# Films that contain platinum: mean nearest-neighbour distance and work function from calculation

Using BLYP as implemented in SIESTA 5.4.2, we computed the mean nearest-neighbour distance and work function of 7 films that contain platinum, and the table shows them side by side.

\begin{tabular}{lrrrr}
\hline
crystal & crystal structure & film & mean nearest-neighbour distance (Å) & work function (eV) \\
\hline
PtMo(100) & – & 11 Å, Mo at the surface & 2.7212 & 4.47 \\
Pt5Re2Mo3(100) & – & 11 Å, Re at the surface & 2.6918 & 4.73 \\
ZnNi2Pt(110) & – & 8 Å, Pt at the surface & 2.5251 & 5.06 \\
Ca2ZnPt(010) & Amm2 & 6.3 Å & 2.7984 & 1.99 \\
CoNiPt(0001) & – & 12 Å, Pt at the surface & 2.4521 & 5.08 \\
Ti2Pt5Mo3(100) & – & 11 Å, Ti at the surface & 2.7359 & 3.83 \\
Co2Pt5Mo3(100) & – & 11 Å, Co at the surface & 2.6718 & 4.28 \\
\hline
\end{tabular}

In most rows, work function and mean nearest-neighbour distance pull in opposite directions: a larger work function usually comes with a smaller mean nearest-neighbour distance. The rule does not hold for every pair. PtMo(100) has a larger work function than Co2Pt5Mo3(100) (4.47 eV against 4.28 eV), yet a larger mean nearest-neighbour distance (2.7212 Å against 2.6718 Å). Across the table, mean nearest-neighbour distances run from 2.4521 Å for CoNiPt(0001) to 2.7984 Å for Ca2ZnPt(010).